**A table of minimum direct gaps for crystals of two elements**

For 12 crystals of two elements, the minimum direct gaps were calculated with HSE06+D3(BJ)-ATM, using the unnamed plane-wave code. The results are gathered in the table below. Before these calculations, the structures had been relaxed with another method, PBEsol. Unlike the other columns, the mean atomic mass does not come from the calculations but from the formula of each crystal.

| crystal | structure | minimum direct gap (eV) | mean atomic mass (u) |
|---|---|---|---|
| SiO2 | C222_1 | 7.4 | 20.0 |
| MgO | wurtzite | 5.1 | 20.2 |
| Al2O3 | Pbcn | 7.4 | 20.4 |
| AlN | wurtzite | 5.5 | 20.5 |
| Sc2O3 | Pbcn | 5.5 | 27.6 |
| Ga2O3 | Pbcn | 4.4 | 37.5 |
| ZnO | wurtzite | 2.5 | 40.7 |
| Y2O3 | Pbcn | 6.0 | 45.2 |
| SrCl2 | fluorite | 6.8 | 52.8 |
| In2O3 | Pbcn | 2.5 | 55.5 |
| PtP2 | Pa-3 | 2.2 | 85.7 |
| PtAs2 | Pa-3 | 1.6 | 115.0 |

There is a tendency in the table for the mean atomic mass to be lower where the minimum direct gap is larger. The tendency is not without exceptions. Compare SrCl2 with MgO: the minimum direct gap of SrCl2, 6.8 eV, is larger than the 5.1 eV of MgO, and yet the mean atomic mass of SrCl2, 52.8 u, is higher than that of MgO, 20.2 u. A clear trend appears in Al2O3 7.4 eV, Ga2O3 4.4 eV, In2O3 2.5 eV, where only one element changes down a group: the minimum direct gap decreases from each crystal to the next.